### The volume per atom and formation energy of crystals of space group Cm

I ran r2SCAN calculations in the unnamed code for 10 crystals of space group Cm, and the table collects the resulting volume per atom and formation energy.

| crystal | volume per atom (Å³) | formation energy (eV/atom) |
|---|---|---|
| AlInO3 | 11.1 | -2.4020 |
| TaVN2 | 11.8 | -0.9190 |
| Al2Cd3SnO8 | 12.2 | -2.0335 |
| Al2CoPd6 | 14.3 | -0.4937 |
| In4Ni3Cu2Ag2Pd5 | 15.2 | -0.2139 |
| TaNb2P3 | 15.9 | -1.0795 |
| GaB5Sb3As3 | 17.3 | 0.2137 |
| AlGa5As3P2N | 19.5 | -0.4374 |
| MgCd2Hg3S6 | 25.2 | -0.6622 |
| AlInBSb3 | 26.9 | 0.0674 |

If I sort the table by formation energy, GaB5Sb3As3 comes out on top at 0.2137 eV/atom and AlInO3 at the bottom at -2.4020 eV/atom. I see a general tendency for the volume per atom to be larger when the formation energy is higher. It is a tendency, not a law. In4Ni3Cu2Ag2Pd5 and MgCd2Hg3S6 break the pattern. With -0.2139 eV/atom, In4Ni3Cu2Ag2Pd5 has the higher formation energy (against -0.6622 eV/atom for MgCd2Hg3S6), while its volume per atom of 15.2 Å³ is smaller than the 25.2 Å³ of MgCd2Hg3S6.